Calculations with rev-vdW-DF2 in VASP 6.6.1 supply the layer spacing and minimum direct gap of 10 sheets that contain oxygen, and these values make up the table below.

\begin{tabular}{lrrr}
\hline
crystal & form & layer spacing (Å) & minimum direct gap (eV) \\
\hline
PbHClO & 2 layers & 6.4983 & 2.915 \\
LiH2NO3 & 2 layers & 7.1532 & 2.514 \\
WO2 & turned 180°, O over W & 5.0590 & 1.706 \\
B2O3 & 4 layers & 3.0378 & 5.180 \\
AgNO2 & 3 layers & 3.5045 & 1.161 \\
Mg2H2O3 & 2 layers & 7.3769 & 2.484 \\
SnO & 5 layers & 4.8797 & 1.762 \\
LiSbO2 & 4 layers & 4.2617 & 1.429 \\
Tl2O & 2 layers & 6.4267 & 0.902 \\
MgH2O2 & 3 layers & 4.6668 & 3.082 \\
\hline
\end{tabular}

No clear tendency links the minimum direct gap with the layer spacing in this set of crystals. The largest minimum direct gap in the table belongs to B2O3 (5.180 eV), the smallest to Tl2O (0.902 eV).